For 7 crystals that contain indium we calculated the refractive index at 589 nm, onset of strong absorption and extinction coefficient at 589 nm with r2SCAN (shifted to the G0W0@r2SCAN gap), running VASP 6.6.1, and the results are summarised below.

| crystal | structure | refractive index at 589 nm | onset of absorption above 10 per μm (eV) | extinction coefficient at 589 nm |
|---|---|---|---|---|
| AlGa4In3As8 | Pm | 3.6 | 2.55 | 0.226 |
| Sc2In2P3F3 | C2 | 3.2 | 2.36 | 0.219 |
| AlGa4In3N8 | Pm | 2.6 | 3.28 | 0.159 |
| AlGa4In3P8 | Pm | 3.2 | 3.33 | 0.021 |
| Mg2InAgS4 | I-42m | 2.2 | 4.17 | 0.000 |
| Sc2In2N3F3 | C2 | 2.3 | 3.71 | 0.000 |
| Mg4GaInAg2S8 | Amm2 | 2.2 | 4.33 | 0.000 |

The series AlGa4In3N8 0.159, AlGa4In3P8 0.021, AlGa4In3As8 0.226 changes one element down a group, but the extinction coefficient at 589 nm neither rises nor falls throughout. The onset of strong absorption generally runs against the extinction coefficient at 589 nm: where one is higher, the other is usually lower. Not every pair fits. AlGa4In3As8 has an extinction coefficient at 589 nm of 0.226 and Sc2In2P3F3 one of 0.219, yet the onset of strong absorption of AlGa4In3As8 (2.55 eV) is higher than that of Sc2In2P3F3 (2.36 eV).